**Fermi velocity, density of states near the Fermi level and volume per atom of crystals of two elements**

For 8 crystals of two elements, the Fermi velocity, density of states near the Fermi level and volume per atom were calculated with rVV10 in the unnamed plane-wave code. The results are listed in the table below.

| crystal | structure | mean Fermi velocity (×10⁵ m/s) | DOS within 0.2 eV of the Fermi level (states/eV per atom) | volume per atom (Å³) |
|---|---|---|---|---|
| YBr | P-3m1 | 2.03 | 1.4 | 30.694 |
| ThCu2 | P6/mmm | 3.95 | 0.8 | 19.918 |
| TiCl2 | CdI2 type | 2.85 | 0.8 | 19.907 |
| TiTe2 | R3m | 1.94 | 0.7 | 28.457 |
| ScC | rock salt | 5.56 | 0.7 | 12.985 |
| NbSe2 | P-3m1 | 4.31 | 0.6 | 22.653 |
| Al2Co | CdI2 type | 4.66 | 0.6 | 13.668 |
| NiS2 | CdI2 type | 3.85 | 0.5 | 16.178 |

Crystals with a larger volume per atom tend to have a lower Fermi velocity. Compare NbSe2 (volume per atom 22.653 Å³, Fermi velocity 4.31 ×10⁵ m/s) with TiCl2 (volume per atom 19.907 Å³, Fermi velocity 2.85 ×10⁵ m/s). The volume per atom is larger for NbSe2, but the Fermi velocity is higher, contrary to the tendency.